A look at formation energy and band gap across crystals of space group Cm that contain oxygen

We calculated formation energy and band gap for 11 crystals of space group Cm that contain oxygen with r2SCAN, using GPAW, and put the results in the table below. Just to be clear, the mean atomic mass comes from the formula, not from the calculations.

```
crystal     formation energy (eV/atom)  mean atomic mass (u)  band gap (eV)
VZnAsO6                         -1.777                  31.9            2.5
MgZnGeO4                        -1.951                  32.3            2.1
Sc3InO6                         -3.273                  34.6            4.2
Sc2HfGeO7                       -3.210                  41.2            5.0
ZrHf2GeO8                       -3.164                  54.1            4.2
Ba3SrCu4O8                      -1.808                  55.1            0.0
BaZr2PbO6                       -3.150                  62.3            3.9
ZrTi2Pb3O9                      -2.586                  63.5            2.5
Ti2SnPb3O9                      -2.202                  65.3            2.7
FeRuBi2O6                       -1.181                  67.1            0.0
MgHg7O8                         -0.593                  97.3            0.4
```

If you split off the 3 crystals that contain germanium, their average band gap is 3.8 eV, compared with 2.0 eV for the others. Band gap and formation energy mostly pull in opposite directions in this table. One exception is VZnAsO6 against MgZnGeO4: VZnAsO6 has the larger band gap (2.5 eV versus 2.1 eV), but its formation energy is higher, -1.777 eV/atom versus -1.951 eV/atom.